# Crystals that contain hafnium: elastic constant C44, Debye temperature and elastic constant C12

Table 1 lists the elastic constant C44, Debye temperature and elastic constant C12 of 6 crystals that contain hafnium, calculated at the AM05 level with SIESTA 5.4.2. Only the mean atomic mass is derived from the formula, not from the calculations.

| crystal | structure | C44 (GPa) | mean atomic mass (u) | elastic Debye temperature (K) | C12 (GPa) |
|---|---|---|---|---|---|
| HfC | rock salt | 177.17 | 95.25 | 554.16 | 106.3 |
| HfN | rock salt | 125.04 | 96.25 | 508.35 | 114.0 |
| HfRu2Sn | Heusler | 124.22 | 124.83 | 403.90 | 139.9 |
| Ba2ZrHfO6 | P4/mmm | 92.21 | 64.04 | 506.67 | 78.7 |
| HfCu | CsCl type | 57.20 | 121.02 | 227.24 | 141.2 |
| HfSF2 | P4/mmm | 25.67 | 62.14 | 380.28 | 11.3 |

Across the table, Debye temperature and elastic constant C44 broadly rise together. One departure from this trend involves Ba2ZrHfO6 and HfRu2Sn: although the Debye temperature of Ba2ZrHfO6 is higher (506.67 K versus 403.90 K), its elastic constant C44, 92.21 GPa, is lower than that of HfRu2Sn, 124.22 GPa.